## Computed substitution energy and gap between filled and empty levels in point defects in crystals that contain rubidium

The table lists the substitution energy and gap between filled and empty levels of 6 point defects in crystals that contain rubidium, calculated with PBE in CP2K 2026.2.

| crystal | crystal structure | defect | substitution energy (eV) | gap between filled and empty levels (eV) |
|---|---|---|---|---|
| RbF | rock salt | K-doped, cell of 32 atoms | -0.1 | 5.518 |
| Rb2TiCl6 | Fm-3m | Sb-doped, cell of 36 atoms | 4.7 | 0.287 |
| RbHfCuN2 | P-4m2 | Ag-doped, cell of 30 atoms | 1.4 | 0.164 |
| RbSn2AsBr2 | P-6m2 | Cl-doped, cell of 24 atoms | -0.3 | 0.083 |
| RbLaAl2As2 | Pm | Sn-doped, cell of 24 atoms | 1.3 | 0.000 |
| RbCuTe | P4/nmm | Zn-doped, +1% biaxial strain in the (001) plane, cell of 24 atoms | 0.3 | 0.000 |

In this table, the substitution energy and the gap between filled and empty levels show no clear relation to each other.